The table below lists the maximum zone-centre phonon frequency without LO shift and formation energy of 11 crystals of space group P3m1 that contain nitrogen, calculated with PET-OMat-S in UPET 0.3.1.

| crystal | max. phonon at Γ, no LO shift (cm⁻¹) | formation energy (eV/atom) |
|---|---|---|
| ZrNb2CN2 | 585 | -1.0337 |
| ZrNb4CrN6 | 560 | -0.9872 |
| ScGa2N3 | 663 | -0.8422 |
| Ta2CrRuN4 | 703 | -0.4556 |
| AlGa2PN2 | 684 | -0.3982 |
| AlGa2P2N | 662 | -0.3730 |
| YScIn4As5N | 515 | -0.3318 |
| CdGePN | 685 | 0.0854 |
| CdGeAsN | 657 | 0.1150 |
| CdGeSbN | 616 | 0.2517 |
| CdGeBiN | 581 | 0.3517 |

No clear tendency links the formation energy to the maximum zone-centre phonon frequency without LO shift in this table. The highest maximum zone-centre phonon frequency without LO shift belongs to Ta2CrRuN4, at 703 cm⁻¹. The lowest belongs to YScIn4As5N, at 515 cm⁻¹. Averaged over the 3 crystals that contain phosphorus, the maximum zone-centre phonon frequency without LO shift is 677 cm⁻¹. For the rest it is 610 cm⁻¹. For CdGePN 685 cm⁻¹, CdGeAsN 657 cm⁻¹, CdGeSbN 616 cm⁻¹, CdGeBiN 581 cm⁻¹, where one element moves down a group, the maximum zone-centre phonon frequency without LO shift falls at every step.